Using UPET 0.3.1 with PET-MAD-S 1.6, the lattice parameter a, maximum zone-centre phonon frequency without LO shift and minimum optical phonon frequency were calculated for 9 crystals of space group P2, and the results are collected below.

```
crystal      a (Å)  max. phonon at Γ, no LO shift (cm⁻¹)  min. optical phonon at Γ (cm⁻¹)
ZrTiNb4Si12  4.798                                 382.3                           153.15
TiTaVSi6     4.640                                 408.9                           146.71
HfVMoSi6     4.676                                 423.2                           134.91
AlCuMo2O8    4.528                                 826.1                           116.34
ZrWGe4       6.850                                 262.2                            86.56
AlCuMo2S8    5.351                                 439.9                            60.91
NbAl4Mo      4.878                                 374.9                           -93.12
TiNbAl4      4.944                                 354.0                          -100.16
AlCuMo2Se8   5.408                                 325.4                          -118.19
```

Among the crystals listed, AlCuMo2O8 has the highest maximum zone-centre phonon frequency without LO shift (826.1 cm⁻¹) and ZrWGe4 the lowest (262.2 cm⁻¹). Maximum zone-centre phonon frequency without LO shift and lattice parameter a broadly run against each other in this set, with a higher maximum zone-centre phonon frequency without LO shift usually matched by a smaller lattice parameter a. The tendency does not hold for AlCuMo2S8 compared with ZrTiNb4Si12. Although the maximum zone-centre phonon frequency without LO shift of AlCuMo2S8 is higher, 439.9 cm⁻¹ as opposed to 382.3 cm⁻¹, its lattice parameter a of 5.351 Å is larger than the 4.798 Å of ZrTiNb4Si12. A negative number among the phonon frequencies below stands for an imaginary frequency, which marks the structure as unstable in its present form.